## Debye temperature and longitudinal speed of sound of crystals of space group R-3m that contain nitrogen: calculated values

For each of 11 crystals of space group R-3m that contain nitrogen, the Debye temperature and longitudinal speed of sound were calculated with PET-OMAD-S using UPET 0.3.1 and are given in the table below.

```
crystal,elastic Debye temperature (K),longitudinal speed of sound (km/s)
SiGe5N8,843,8.86
Si2Ge3SnN8,824,8.85
MgGeN2,819,8.50
Ti2PN,655,8.14
Sc3In2N5,617,7.40
HfVN2,556,6.45
YScIn2N4,512,6.53
RuWN2,390,5.79
CaCN2,364,6.29
Sr2BrN,286,4.29
Ba2NCl,211,3.57
```

The extremes of Debye temperature are 843 K for SiGe5N8 and 211 K for Ba2NCl. Crystals with a higher Debye temperature mostly have a higher longitudinal speed of sound as well. Compare HfVN2 and YScIn2N4. The Debye temperature is 556 K for HfVN2 and 512 K for YScIn2N4, and the longitudinal speed of sound is 6.45 km/s for HfVN2 and 6.53 km/s for YScIn2N4. The crystal with the higher Debye temperature thus has the lower longitudinal speed of sound, against the tendency. For the 3 crystals that contain germanium, the mean Debye temperature is 829 K, compared with 449 K for the others.